**Calculated entropy at 298 K, lattice parameter a, Young's modulus and density of crystals of space group R-3c**

Calculations with PBEsol in VASP gave entropy at 298 K, lattice parameter a, Young's modulus and density for 9 crystals of space group R-3c. The results are listed below.

| crystal | entropy at 298 K (J/(K·mol of atoms)) | a (Å) | Young's modulus (GPa) | density (g/cm³) |
|---|---|---|---|---|
| MgCO3 | 13.1 | 4.6484 | 168.7 | 3.016 |
| Ga2S3 | 28.9 | 6.1259 | 85.0 | 4.358 |
| LuBS3 | 28.8 | 6.0651 | 75.1 | 4.588 |
| Ti2O3 | 16.7 | 5.0441 | 237.7 | 4.679 |
| GaBO3 | 12.8 | 4.5900 | 273.2 | 4.952 |
| LuBSe3 | 36.7 | 6.3972 | 64.2 | 5.931 |
| In2Se3 | 41.4 | 6.9068 | 47.8 | 6.078 |
| Rh2O3 | 14.8 | 5.1091 | 279.9 | 8.095 |
| IrF3 | 21.9 | 4.9389 | 76.1 | 8.539 |

The entropy at 298 K is highest for In2Se3 (41.4 J/(K·mol of atoms)) and lowest for GaBO3 (12.8 J/(K·mol of atoms)). Crystals with a larger lattice parameter a mostly have a higher entropy at 298 K as well. Rh2O3 does not follow this. Its lattice parameter a is larger than that of IrF3, 5.1091 Å against 4.9389 Å. Yet its entropy at 298 K is lower: 14.8 J/(K·mol of atoms) against 21.9 J/(K·mol of atoms). 4 crystals contain oxygen. Their mean entropy at 298 K is 14.3 J/(K·mol of atoms). For the others it is 31.5 J/(K·mol of atoms).